**Calculated density and lattice parameter a of crystals of space group P6/mmm that contain platinum**

The table lists the density and lattice parameter a of 8 crystals of space group P6/mmm that contain platinum. All values were calculated with PBEsol in Quantum ESPRESSO.

| crystal | density (g/cm³) | a (Å) |
|---|---|---|
| YPt5 | 16.67 | 5.2708 |
| BaPt5 | 16.32 | 5.5157 |
| SrPt5 | 16.12 | 5.3966 |
| CaPt5 | 15.80 | 5.3094 |
| YPt6B2 | 14.72 | 5.5135 |
| HfPt6Si6 | 12.68 | 5.4540 |
| La2Pt3Ru3B4 | 12.17 | 5.6929 |
| Li2Pt | 8.84 | 4.1377 |

Of all entries, La2Pt3Ru3B4 shows the largest lattice parameter a (5.6929 Å). The smallest lattice parameter a belongs to Li2Pt (4.1377 Å). In this set, the lattice parameter a does not follow the density in any clear way. CaPt5 5.3094 Å, SrPt5 5.3966 Å, BaPt5 5.5157 Å: one element is replaced by the one below it in the same group. The lattice parameter a goes up every time.